Densities of states near the Fermi level of crystals of space group R-3m that contain oxygen

We calculated the densities of states near the Fermi level of 7 crystals of space group R-3m that contain oxygen with r2SCAN, using VASP, and collected the results in the table below. All structures had been relaxed with PBE before these calculations. The mean atomic mass comes straight from the formula, not from the calculations.

```
crystal  mean atomic mass (u)  DOS within 0.2 eV of the Fermi level (states/eV per atom)
CoPtO2                     72                                                       0.13
HgSbO2                     89                                                       0.52
EuCuO2                     62                                                       0.42
MgPtO2                     63                                                       1.21
HfNbO4                     56                                                       1.00
HfTaO4                     71                                                       0.89
MgFeO2                     28                                                       0.44
```

The highest density of states near the Fermi level belongs to MgPtO2 (1.21 states/eV per atom), the lowest density of states near the Fermi level to CoPtO2 (0.13 states/eV per atom). The mean atomic mass does not follow the density of states near the Fermi level in any clear way.